We calculated the band gaps of 8 crystals of space group P2_1 with G0W0@PBE, using VASP 6.6.1. The values are collected below. Structure relaxation was done earlier, with PBE. The column for mean atomic mass is taken from the formula of each crystal rather than calculated.

| crystal | mean atomic mass (u) | band gap (eV) |
|---|---|---|
| YTaO4 | 55.64 | 4.6 |
| CoAsP | 54.94 | 0.9 |
| HfSiN2O | 50.12 | 4.9 |
| ScTaO4 | 48.32 | 4.5 |
| YNbO4 | 40.97 | 4.4 |
| ZrTiO4 | 33.85 | 4.1 |
| SiGeN2O | 28.95 | 5.7 |
| TiSiN2O | 23.99 | 4.2 |

SiGeN2O has the largest band gap, at 5.7 eV. CoAsP has the smallest, at 0.9 eV. In this set, the mean atomic mass does not follow the band gap in any clear way. Among the 3 crystals that contain silicon, the band gap averages 4.9 eV. The other crystals average 3.7 eV.